Below are mean nearest-neighbour distance, Debye temperature, density and shear modulus for 8 crystals that contain cobalt. All numbers come from SevenNet-l3i5 calculations run in SevenNet 0.13.0.

| crystal | structure | mean nearest-neighbour distance (Å) | elastic Debye temperature (K) | density (g/cm³) | shear modulus (GPa) |
|---|---|---|---|---|---|
| Co2Ir | Immm | 2.534 | 416.8 | 14.2 | 118.28 |
| Ta9FeCoS6 | P-6 | 2.461 | 205.9 | 10.4 | 27.04 |
| CoNiRu2Si8 | R3m | 2.354 | 297.8 | 5.4 | 24.27 |
| CoNiB2 | P2_1/m | 1.963 | 582.5 | 7.3 | 87.36 |
| CoNiCuPd | Pmm2 | 2.487 | 359.4 | 9.8 | 59.69 |
| MnFeCo2Ni2Pd2 | Pmmm | 2.557 | 392.8 | 9.3 | 69.68 |
| CoNiPt2 | P2/m | 2.630 | 308.5 | 15.5 | 74.82 |
| TaCo3 | Cu3Au type | 2.575 | 359.6 | 12.3 | 74.49 |

Between Ta9FeCoS6 (205.9 K) and CoNiB2 (582.5 K) lies the whole spread of Debye temperature in this table. Crystals with a higher shear modulus mostly have a higher Debye temperature as well, though not in every case. Compare CoNiPt2 with MnFeCo2Ni2Pd2. The shear modulus of CoNiPt2 is 74.82 GPa, that of MnFeCo2Ni2Pd2 69.68 GPa, and yet the Debye temperature of CoNiPt2 (308.5 K) is lower than that of MnFeCo2Ni2Pd2 (392.8 K). Calculations of this kind do not show whether all of these crystals can be made. Some exist only on paper.